Here we compare 8 films that contain oxygen in terms of their band gap and electron affinity. The values were computed with revTPSS, using VASP 6.6.1. All structures were first relaxed with PBEsol and then used as they were.

```
crystal       crystal structure    film  band gap (eV)  electron affinity (eV)
Ba2HfO4(001)             I4/mmm  13.3 Å           2.98                     0.7
SiO2(100)                  P2_1   4.4 Å           5.83                     2.6
TaNbO5(100)              Pmn2_1   5.8 Å           2.34                     3.8
GaHO2(010)                 Pnma   7.4 Å           2.77                     3.9
SiGeO4(110)              C222_1   5.0 Å           4.55                     3.9
Mg2SnO4(100)               Pbam   7.8 Å           1.95                     4.6
ZnSn2O5(001)               Cmcm  10.3 Å           1.00                     5.6
TiSiO4(100)                Cmmm  15.6 Å           1.07                     6.5
```

Of the crystals in the table, SiO2(100) has the largest band gap, at 5.83 eV, and ZnSn2O5(001) the smallest, at 1.00 eV. Crystals with a larger electron affinity mostly show a smaller band gap, even if a few do not follow this pattern. A counterexample is provided by SiGeO4(110) and TaNbO5(100). With an electron affinity of 3.9 eV, SiGeO4(110) lies above TaNbO5(100) at 3.8 eV, but its band gap, at 4.55 eV, is larger than the 2.34 eV found for TaNbO5(100). For the 3 crystals that contain silicon, the band gap averages 3.82 eV. The other crystals in the table average 2.21 eV.